The following table gives bulk modulus and Poisson's ratio for 12 crystals of three elements. These are calculated values, obtained with UPET 0.3.1 at the PET-MAD-S 1.6 level.

```
crystal,structure,bulk modulus (GPa),Poisson's ratio
HfTi5Si4,P4/m,126,0.2020
VMoN2,Pnnm,294,0.2297
AlGaMo6,Pm-3,183,0.2319
GaAlP2,P-4m2,79,0.2477
LiSbTe2,P-3m1,30,0.2591
Nb4AsN3,C2,245,0.2613
TiInN2,P4/mmm,217,0.2666
ScAl8Cu4,I4/mmm,103,0.2710
Ge5SnN8,Pm,156,0.3103
La2Mg3Cd5,Amm2,51,0.3621
Pt2SiGe,Pmma,155,0.3802
Ta2NbRu3,P4/mmm,195,0.3849
```

The highest Poisson's ratio belongs to Ta2NbRu3 (0.3849) and the lowest to HfTi5Si4 (0.2020). In this table there is no clear relationship between Poisson's ratio and bulk modulus. TiInN2 and ScAl8Cu4 are almost level on Poisson's ratio, at 0.2666 and 0.2710, yet the bulk modulus is 217 GPa for the one and 103 GPa for the other.